# Crystals that contain gallium: band gaps

Listed below are 14 crystals that contain gallium together with their band gaps, as calculated in GPAW at the HSE06@PBE level. Structural relaxation was carried out earlier with r2SCAN and not repeated for these calculations. The mean atomic mass in the table is not a calculated result. It follows directly from the chemical formula.

| crystal | mean atomic mass (u) | band gap (eV) |
|---|---|---|
| LuGaO3 (Pnma) | 58.5 | 5.55 |
| LaGaO3 (R-3c) | 51.3 | 5.26 |
| GaHO2 (Pnnm) | 25.7 | 5.12 |
| ZnGa2S4 (I-42m) | 47.6 | 3.07 |
| SrGa2Se4 (Cccm) | 77.6 | 2.73 |
| AlGa2As2P (Cm) | 57.9 | 2.09 |
| Ga4N3F3 (Cm) | 37.8 | 1.79 |
| Ga2AsP (R3m) | 61.3 | 1.78 |
| Al3Ga2InAs6 (Pm) | 65.4 | 1.63 |
| Ga2HgS4 (Ama2) | 66.9 | 1.62 |
| Al5GaSb4As2 (Pm) | 70.1 | 1.52 |
| Al3Ga3SbAs3P2 (Cm) | 58.2 | 1.39 |
| LuAlGa2Se6 (R3) | 81.5 | 0.94 |
| AlGaIn2As4 (Cm) | 78.3 | 0.90 |

As a general trend, a crystal with a higher mean atomic mass tends to have a smaller band gap. One case running against this is SrGa2Se4, whose mean atomic mass (77.6 u) exceeds that of Al3Ga3SbAs3P2 (58.2 u) while its band gap (2.73 eV) is larger than that of Al3Ga3SbAs3P2 (1.39 eV).